This entry collects density of states near the Fermi level and mean nearest-neighbour distance for 16 films with (110) faces. The values come from PBEsol calculations carried out in SIESTA.

\begin{tabular}{lrrrr}
\hline
crystal & crystal structure & film & DOS within 0.2 eV of the Fermi level (states/eV per atom) & mean nearest-neighbour distance (Å) \\
\hline
RuO2(110) & I4\_1/amd & 6.7 Å & 0.93 & 1.91 \\
TiN(110) & rock salt & 10.5 Å & 0.45 & 2.05 \\
Ga2In3N5(110) & – & 8 Å, Ga at the surface & 0.27 & 2.17 \\
Ni2Cu(110) & – & 7 Å, Cu at the surface & 1.23 & 2.44 \\
TaAlNiRu(110) & P4mm & 4.2 Å & 0.67 & 2.49 \\
ZnCu(110) & CsCl type & 12.4 Å & 0.27 & 2.50 \\
ZnRu2Ge(110) & P4/mmm & 8.4 Å & 1.23 & 2.54 \\
Ti2CuRu(110) & P4/mmm & 8.6 Å & 0.96 & 2.56 \\
AgSe(110) & zinc blende & 6.2 Å & 1.52 & 2.56 \\
Ni2AuSn(110) & – & 9 Å, Sn at the surface & 0.66 & 2.61 \\
AgRu3(110) & P4/mmm & 5.7 Å & 1.44 & 2.61 \\
MnCoPt2(110) & – & 8 Å, Mn at the surface & 1.13 & 2.61 \\
LiMgSn(110) & half-Heusler & 6.7 Å & 0.67 & 2.76 \\
ScAg(110) & CsCl type & 9.6 Å & 1.04 & 2.84 \\
La2InAu3(110) & – & 8 Å, In at the surface & 0.91 & 2.88 \\
LaMg3(110) & Fm-3m & 10.5 Å & 0.67 & 3.20 \\
\hline
\end{tabular}

AgSe(110) and Ni2AuSn(110) are well matched in mean nearest-neighbour distance (2.56 Å, 2.61 Å) yet far apart in density of states near the Fermi level (1.52 states/eV per atom, 0.66 states/eV per atom). The mean nearest-neighbour distance and the density of states near the Fermi level do not appear to be related in any consistent way here. Crystals that contain silver, of which there are 3, have a mean density of states near the Fermi level of 1.33 states/eV per atom. The rest average 0.77 states/eV per atom.